**Computed ionisation energy, electron affinity and band gap of sheets that contain bismuth**

This table collects ionisation energy, electron affinity and band gap for 6 sheets that contain bismuth, each calculated with PBE+D3(BJ) in GPAW. The calculations start from structures already relaxed with PBEsol.

```
crystal    ionisation energy (eV)  electron affinity (eV)  band gap (eV)
GaBiS3                       6.01                     4.2            1.8
BiSbSe3                      5.57                     4.9            0.6
Bi2Se3                       5.91                     5.0            0.9
BiPS3                        5.57                     4.8            0.7
Bi2Sb4Se9                    5.46                     4.9            0.6
BiAsS3                       5.81                     4.4            1.4
```

At the top of the range in ionisation energy stands GaBiS3 with 6.01 eV. At the bottom stands Bi2Sb4Se9 with 5.46 eV. As a rule, the entries with a higher ionisation energy are also those with a larger band gap. Compare Bi2Se3 with BiAsS3. Bi2Se3 has the higher ionisation energy, 5.91 eV against 5.81 eV, and still its band gap of 0.9 eV is smaller than the 1.4 eV of BiAsS3.